Calculated degree of spin polarisation near the Fermi level, net spin moment per atom and density of states near the Fermi level are given here for 10 crystals of four elements. The method is RPBE, and the program is VASP 6.6.1. Relaxation of the structures was done separately, with PBE. Mean atomic masses come from the chemical formula alone.

```
crystal      structure  mean atomic mass (u)  degree of spin polarisation (%)  net moment per atom (μB)  DOS within 0.2 eV of the Fermi level (states/eV per atom)
HfCoNiSi2        I-4m2                 70.46                             2.66                       0.2                                                       0.56
Ba2TiTaO6       P4/mmm                 59.95                            14.12                       0.0                                                       0.25
HfFe5Ge2Sn2         Cm                 84.04                            28.57                       0.8                                                       0.68
SrRu2PbO6        I-42m                 59.30                            35.22                       0.4                                                       0.48
NaLaRu2O6        I-42m                 46.00                            36.81                       0.4                                                       0.52
SrCaRu2O6        I-42m                 42.58                            51.35                       0.4                                                       0.44
FeCu2SnS4        I-42m                 53.74                            61.42                       0.5                                                       0.29
MnFeCo3Pd3        P4mm                 75.86                            64.16                       1.6                                                       0.94
Ba2VSbO6        P4/mmm                 54.34                            81.62                       0.1                                                       0.27
Ba2TaRuO6        Fm-3m                 65.27                            90.32                       0.1                                                       0.36
```

The table shows a tendency. As the density of states near the Fermi level grows, the net spin moment per atom mostly grows as well. One exception is HfCoNiSi2. Its density of states near the Fermi level of 0.56 states/eV per atom exceeds the 0.29 states/eV per atom of FeCu2SnS4. Its net spin moment per atom, 0.2 μB, is nevertheless smaller than the 0.5 μB of FeCu2SnS4.